**Calculated maximum atomic spin moment and density of states near the Fermi level for films with (110) faces**

The numbers in this table are calculated, not measured: maximum atomic spin moment and density of states near the Fermi level for 6 films with (110) faces, from PW91 runs in VASP 6.6.1. The crystal structures were relaxed beforehand with PBE.

```
crystal            crystal structure                     film  max. spin moment of an atom (μB)  DOS within 0.2 eV of the Fermi level (states/eV per atom)
NiMoSi(110)                        –  10 Å, Mo at the surface                              0.81                                                       1.20
Nb2Ni5Mo3Si5(110)                  –  10 Å, Nb at the surface                              0.71                                                       0.99
ScTaCo2(110)                  P4/mmm                   13.1 Å                              0.00                                                       0.95
TiMnCo2(110)                 Heusler                    6.2 Å                              3.39                                                       0.93
VCo2Si(110)                  Heusler                    8.0 Å                              0.87                                                       0.85
CrAu4(110)                      I4/m                    4.6 Å                              3.65                                                       0.55
```

There is a general tendency for a higher density of states near the Fermi level to come with a smaller maximum atomic spin moment. NiMoSi(110) and ScTaCo2(110) don't fit this. The density of states near the Fermi level of NiMoSi(110) is higher (1.20 states/eV per atom vs. 0.95 states/eV per atom), but its maximum atomic spin moment of 0.81 μB is larger than the 0.00 μB of ScTaCo2(110). Of all crystals in the table, CrAu4(110) has the largest maximum atomic spin moment (3.65 μB) and ScTaCo2(110) the smallest maximum atomic spin moment (0.00 μB). Mean maximum atomic spin moment: 0.80 μB for the 3 crystals that contain silicon, 2.35 μB for all others.